Crystals of space group P4/nmm: mean nearest-neighbour distance and c-axis lattice thermal conductivity at 300 K

Each row holds one of 7 crystals of space group P4/nmm, together with its mean nearest-neighbour distance and c-axis lattice thermal conductivity at 300 K. The values come from PET-OMAD-S calculations run in UPET.

| crystal | mean nearest-neighbour distance (Å) | c-axis lattice thermal conductivity at 300 K (W/(m K)) |
|---|---|---|
| KLiTe | 3.056 | 1.1 |
| CsLiTe | 3.154 | 0.5 |
| CsLiS | 2.825 | 1.1 |
| LiBeP | 2.328 | 5.7 |
| NaLiTe | 2.900 | 1.8 |
| Al2GaN3 | 2.022 | 15.6 |
| CsNaS | 3.060 | 1.0 |

A higher c-axis lattice thermal conductivity at 300 K usually comes with a smaller mean nearest-neighbour distance in this table, with some exceptions. For NaLiTe and CsLiS the tendency is reversed: c-axis lattice thermal conductivity at 300 K 1.8 W/(m K) against 1.1 W/(m K), mean nearest-neighbour distance 2.900 Å against 2.825 Å, so NaLiTe has the higher c-axis lattice thermal conductivity at 300 K but the larger mean nearest-neighbour distance. A mean c-axis lattice thermal conductivity at 300 K of 0.9 W/(m K) is found for the 3 crystals that contain caesium, and one of 6.0 W/(m K) for all others.